## Computed Poisson's ratio and shear modulus of crystals of three elements

The Poisson's ratio and shear modulus shown here for 12 crystals of three elements come from PBE calculations run in GPAW. The mean atomic mass is not a calculated result but follows from the formula.

```
crystal                Poisson's ratio  mean atomic mass (u)  shear modulus (GPa)
Ca2SeS (P4/mmm)                 0.2228                    48                   35
Lu2ZnS4 (spinel)                0.3019                    78                   32
Ga2InBi3 (I-4m2)                0.2923                   147                   16
Li2InPb (Heusler)               0.3104                    84                   14
AlInF6 (R-3)                    0.0601                    32                   34
MoSiC2 (P6_3mc)                 0.3217                    37                   85
Ti3TaC4 (Pm-3m)                 0.2133                    47                  194
KNaH2 (P4/mmm)                  0.1947                    16                   13
Cd4TeS3 (P-43m)                 0.3422                    84                   16
CaNb2O6 (Fm-3m)                 0.2757                    36                  100
ZnAlAu (half-Heusler)           0.4237                    96                   15
RbKTe (half-Heusler)            0.2936                    84                    6
```

The highest Poisson's ratio in the table belongs to ZnAlAu (0.4237), the lowest to AlInF6 (0.0601). In most cases, the crystals whose mean atomic mass is higher also have a higher Poisson's ratio. Compared with MoSiC2, Ga2InBi3 has the higher mean atomic mass (147 u against 37 u), yet its Poisson's ratio, at 0.2923 against 0.3217, is lower.